# Computed gap between filled and empty levels and maximum atomic spin moment, point defects in crystals that contain nitrogen

Calculated values of gap between filled and empty levels and maximum atomic spin moment follow for 7 point defects in crystals that contain nitrogen. Method: revPBE. Program: SIESTA. The structures had been relaxed beforehand with PBE.

```
crystal   crystal structure                                          defect  gap between filled and empty levels (eV)  max. spin moment of an atom (μB)
GaAlN2                 P3m1  25% Mn, +2% biaxial strain in the (0001) plane                                     0.000                              3.75
YAl2GaN4               P3m1      N vacancy (next to 1 Al), cell of 31 atoms                                     0.124                              0.20
Ga2InN3              P6_3mc                      Fe-doped, cell of 36 atoms                                     0.465                              3.90
Si3N4                P6_3/m                N interstitial, cell of 29 atoms                                     0.741                              0.38
AlN                P6_3/mmc                N interstitial, cell of 49 atoms                                     0.547                              0.31
Si3Ge3N8                P-6                       C-doped, cell of 42 atoms                                     0.784                              0.73
Al2GaN3                Immm       N vacancy (site 2 of 2), cell of 29 atoms                                     0.000                              0.17
```

There is no clear relation between the maximum atomic spin moment and the gap between filled and empty levels in this table. Among the crystals, the 4 that contain gallium average 2.00 μB in maximum atomic spin moment. The others average 0.47 μB. The maximum atomic spin moment ranges from 0.17 μB for the N vacancy in Al2GaN3 to 3.90 μB for Fe-doped Ga2InN3.